This table contains volume per atom and density of 11 crystals that contain mercury, computed at the PBEsol level with VASP.

```
crystal             volume per atom (Å³)  density (g/cm³)
CaHg (rock salt)                   29.95             6.67
Ca3Hg (Cu3Au type)                 31.26             4.26
HgPbBr6 (Fm-3m)                    41.56             4.43
HgTe (wurtzite)                    34.66             7.86
NbHg2Sb3 (P2_1)                    24.06             9.88
HgTe (P4mm)                        27.09            10.06
Ag2HgGeSe4 (C2)                    25.90             6.45
LuHg (CsCl type)                   23.16            13.46
InHg (WC type)                     24.75            10.58
Hg3Se2S (P3m1)                     27.81             7.88
HgTe (I4/mmm)                      27.10            10.05
```

- Where the density is higher, the volume per atom is usually smaller.
- Not all crystals follow this pattern. For Hg3Se2S, the density is 7.88 g/cm³ and thus higher than the 6.45 g/cm³ of Ag2HgGeSe4, while the volume per atom of Hg3Se2S (27.81 Å³) is larger than that of Ag2HgGeSe4 (25.90 Å³).
- The larger volume per atom of Hg3Se2S is outweighed by its heavier atoms, with a mean atomic mass of 132.0 u against 100.6 u for Ag2HgGeSe4. As density is mean atomic mass over volume per atom, Hg3Se2S is the denser of the two.
- The largest volume per atom in the table is found for HgPbBr6 (41.56 Å³), the smallest for LuHg (23.16 Å³).